## Films with (0001) faces: band gap and ionisation energy

The table below gives the band gap and ionisation energy of 7 films with (0001) faces. All values come from LDA calculations carried out in GPAW.

```
crystal           crystal structure                     film  band gap (eV)  ionisation energy (eV)
GeO2(0001)                   P3_121                    9.4 Å            2.9                   8.384
SrCd2Sn3O9(0001)                  –  15 Å, Sr at the surface            1.7                   3.451
In2S3(0001)                    R-3c                   11.6 Å            0.7                   6.894
Al2O3(0001)                    R-3c                    6.5 Å            5.0                   7.045
Si3N4(0001)                       –    7 Å, N at the surface            1.9                   5.979
SiSn(0001)                     R-3m         20.6 Å, H-capped            0.5                   4.620
K3P(0001)                  P6_3/mmc                    9.7 Å            0.3                   2.286
```

As a rule, though not without exception, the crystals with the higher ionisation energy also show the larger band gap. Compare GeO2(0001) with Al2O3(0001). The ionisation energy of GeO2(0001) is higher (8.384 eV against 7.045 eV), while its band gap is smaller (2.9 eV against 5.0 eV). For the ionisation energy, GeO2(0001) marks the upper end of the table at 8.384 eV, and K3P(0001) marks the lower end at 2.286 eV.